### The density of states near the Fermi level and distance to the site's neighbours of antimony-doped crystals

For 7 antimony-doped crystals, the density of states near the Fermi level and distance to the site's neighbours were calculated with GFN1-xTB, using tblite. The table collects the results.

```
crystal     crystal structure                      defect  DOS within 0.4 eV of the Fermi level (states/eV per atom)  mean distance to neighbours (Å)
Si3Ge3C2                  R3m  Sb-doped, cell of 32 atoms                                                       0.12                           2.4962
Si6Ge5C                  P3m1  Sb-doped, cell of 36 atoms                                                       0.12                           2.6062
Ge3C                    P-3m1  Sb-doped, cell of 32 atoms                                                       0.15                           2.6875
Si4Ge5Sn                  R3m  Sb-doped, cell of 30 atoms                                                       0.15                           2.6817
Si3Ge4Sn                 P3m1  Sb-doped, cell of 32 atoms                                                       0.16                           2.6432
Si3Ge2SnC2               P3m1  Sb-doped, cell of 32 atoms                                                       0.16                           2.3285
Si4Ge3Sn                 P3m1  Sb-doped, cell of 32 atoms                                                       0.20                           2.6243
```

Sorting by distance to the site's neighbours leaves the density of states near the Fermi level without a recognisable pattern. The distance to the site's neighbours ranges from 2.3285 Å for Sb-doped Si3Ge2SnC2 to 2.6875 Å for Sb-doped Ge3C. The 4 crystals that contain carbon have a mean distance to the site's neighbours of 2.5296 Å, the others one of 2.6497 Å.